**Computed shear modulus, density and Poisson's ratio across crystals of space group R-3m that contain silicon**

For 8 crystals of space group R-3m that contain silicon we calculated the shear modulus, density and Poisson's ratio with SevenNet-0 in SevenNet 0.13.0, and the results are in the table below.

```
crystal    shear modulus (GPa)  density (g/cm³)  Poisson's ratio
Nb2SiC                      62              6.5             0.36
NiRuSi4                      3              5.3             0.49
GdSiO                       29              6.3             0.33
LiCoIrSi                    59             10.3             0.35
CoNi4Si10                   20              4.8             0.44
Co4NiSi10                   14              4.9             0.45
NdSiO                       34              5.5             0.30
Co3RuSi8                    13              5.2             0.46
```

On the whole, the shear modulus and the Poisson's ratio move in opposite directions: a higher shear modulus tends to come with a lower Poisson's ratio. Nb2SiC and GdSiO go the other way. Although the shear modulus of Nb2SiC (62 GPa) is higher than that of GdSiO (29 GPa), the Poisson's ratio of Nb2SiC (0.36) is higher than that of GdSiO (0.33). Of all crystals in the table, NiRuSi4 has the highest Poisson's ratio (0.49) and NdSiO the lowest Poisson's ratio (0.30). The 3 crystals that contain nickel have a mean Poisson's ratio of 0.46, the others one of 0.36.